# Computed ionisation energy, electron affinity and minimum direct gap for sheets that contain oxygen

We calculated the ionisation energy, electron affinity and minimum direct gap of 6 sheets that contain oxygen with vdW-DF-cx, running the calculations in SIESTA 5.4.2. The table gathers the results.

| crystal | form | ionisation energy (eV) | electron affinity (eV) | minimum direct gap (eV) |
|---|---|---|---|---|
| SnO | 4 layers | 4.09 | 3.8 | 1.720 |
| CaH2O2 | single layer | 4.96 | 0.9 | 4.062 |
| ScHO2 | 2 layers | 5.68 | 1.1 | 4.534 |
| LaIO | single layer | 6.63 | 3.2 | 3.435 |
| MoO3 | 2 layers | 8.36 | 6.9 | 2.402 |
| ZrMo2O8 | single layer | 8.68 | 5.6 | 3.167 |

Sort the rows by electron affinity and the minimum direct gap mostly drops as you go, so a larger electron affinity usually means a smaller minimum direct gap. Not every pair follows this rule. ScHO2 has a larger electron affinity than CaH2O2 (1.1 eV against 0.9 eV), yet its minimum direct gap is larger: 4.534 eV against 4.062 eV. Start by finding the ends of the range. ScHO2 has the largest minimum direct gap in the table, 4.534 eV, and SnO has the smallest minimum direct gap, 1.720 eV.